### Volume per atom, bulk modulus and minimum optical phonon frequency of crystals that contain zinc

Listed here are 17 crystals that contain zinc together with their volume per atom, bulk modulus and minimum optical phonon frequency, each value having been calculated at the Stillinger-Weber level in LAMMPS 22 Jul 2025.

| crystal | structure | volume per atom (Å³) | bulk modulus (GPa) | min. optical phonon at Γ (cm⁻¹) |
|---|---|---|---|---|
| Zn4CdTeSe4 | R3m | 24.766 | 68.16 | 37 |
| Zn2CdTe2S | Cm | 26.939 | 67.97 | 73 |
| Zn3HgTe2SeS | P3m1 | 25.833 | 75.38 | 37 |
| Zn2HgSeS2 | P3m1 | 22.649 | 77.12 | 60 |
| Zn2Cd2TeSe2S | P3m1 | 25.755 | 66.86 | 48 |
| ZnCd3Se4 | P2_1 | 26.379 | 57.15 | 75 |
| Zn3Hg2Se2S3 | R3m | 22.878 | 74.86 | 32 |
| Zn5Cd2S7 | R3m | 21.129 | 81.60 | 36 |
| Zn2Cd2HgS5 | Cm | 22.766 | 73.18 | 71 |
| Zn2Cd3Te3S2 | R3m | 27.544 | 57.38 | 36 |
| Zn2Cd2TeSe3 | Cm | 26.534 | 60.19 | 66 |
| ZnCd3HgSe5 | Cm | 26.712 | 55.77 | 53 |
| Zn2Hg3Se2S3 | R3m | 24.233 | 70.57 | 34 |
| ZnHgS2 | P-4m2 | 22.307 | 77.40 | 94 |
| Zn3Te2S | P3m1 | 25.493 | 82.87 | 55 |
| Zn6HgTe7 | R3m | 29.087 | 49.90 | 21 |
| ZnCd2HgSe4 | P3m1 | 26.424 | 56.41 | 40 |

Among the crystals in the table, Zn3Te2S has the highest bulk modulus, at 82.87 GPa, while Zn6HgTe7 has the lowest, at 49.90 GPa. As a rule, those crystals whose bulk modulus is higher have a volume per atom that is smaller. An exception is Zn2CdTe2S compared with ZnCd3Se4. Its bulk modulus is higher: 67.97 GPa versus 57.15 GPa. Its volume per atom is larger: 26.939 Å³ versus 26.379 Å³.